Data on effective hole mass and band gap for crystals that contain sulfur

Using VASP 6.6.1 with rev-vdW-DF2, we calculated the effective hole mass and band gap of 7 crystals that contain sulfur, and the results are collected in the table. All crystal structures had been relaxed with PBE before these calculations. Values of mean atomic mass follow from the formula alone.

| crystal | hole mass (mₑ) | mean atomic mass (u) | band gap (eV) |
|---|---|---|---|
| MgZnPbS3 (Imm2) | 0.3 | 66 | 0.657 |
| Zr3HfS8 (I-42m) | 0.5 | 59 | 0.950 |
| CsAu3S2 (P-3m1) | 0.7 | 131 | 2.277 |
| CaMgCdS3 (P-62m) | 0.7 | 45 | 1.524 |
| CsLiAu2S2 (C2/m) | 1.1 | 100 | 1.987 |
| CsLi2AuS2 (C2/m) | 1.6 | 68 | 2.480 |
| CsLi3S2 (P-3m1) | 2.7 | 36 | 2.536 |

- In general, a larger effective hole mass goes with a larger band gap in this table.
- CsLiAu2S2 and CsAu3S2 run against this tendency: CsLiAu2S2 has the larger effective hole mass of the two (1.1 mₑ against 0.7 mₑ), yet its band gap is smaller (1.987 eV against 2.277 eV).
- Mean effective hole mass: 1.8 mₑ for the 3 crystals that contain lithium, 0.5 mₑ for the others.